**Calculated distance to the site's neighbours and change in volume per atom of point defects in crystals that contain gold**

The distance to the site's neighbours and change in volume per atom of 18 point defects in crystals that contain gold were calculated with PBEsol by means of VASP. The values are reported in the table below.

| crystal | crystal structure | defect | mean distance to neighbours (Å) | change in volume (%) |
|---|---|---|---|---|
| InAu2SnBi2 | R3m | 12.5% As | 2.78 | -1.88 |
| In2Ag9Au | P4/mmm | Al-doped, cell of 24 atoms | 2.86 | -1.42 |
| Ti2AuPd | Pmm2 | 25% Ga | 2.77 | -1.06 |
| MgAuSb | I-4m2 | 25% Sn, −2% biaxial strain in the (001) plane | 2.76 | -0.95 |
| Au | fcc | Fe-doped, cell of 27 atoms | 2.84 | -0.82 |
| Zn2AuPtGe2 | R3m | Si-doped, cell of 24 atoms | 2.79 | -0.77 |
| InAu3PdSn3 | Pm | 16.7% Sb | 2.94 | -0.02 |
| Au2Pb | cubic Laves | 12.5% Bi | 3.33 | 0.00 |
| Hf2CuAuSi4 | P-4m2 | Mn-doped, cell of 32 atoms | 2.59 | 0.26 |
| In2Au2BiSb | P-4m2 | 12.5% Sn | 2.85 | 0.33 |
| AuPd | R-3m | Hg-doped, cell of 32 atoms | 2.83 | 0.47 |
| Cu5AuSn6 | P-3m1 | 16.7% Sb | 2.76 | 0.48 |
| Cu3Ag3Au2 | P4mm | Cd-doped, cell of 32 atoms | 2.76 | 0.54 |
| Al2CuAu | P2_1/m | Cd-doped, cell of 32 atoms | 2.83 | 0.63 |
| La2Al6AgAu | P4mm | In-doped, cell of 30 atoms | 2.76 | 1.14 |
| AuSb2 | Pa-3 | 12.5% Bi | 2.87 | 1.38 |
| AgAuF4 | I4/mcm | Pb-doped, cell of 24 atoms | 2.51 | 2.56 |
| Na4Au2SeC | Amm2 | Te-doped, cell of 32 atoms | 3.00 | 6.14 |

When the entries are compared, no systematic connection is found between the distance to the site's neighbours and the change in volume per atom. The distance to the site's neighbours ranges from 2.51 Å for Pb-doped AgAuF4 to 3.33 Å for Au2Pb with 12.5% Bi.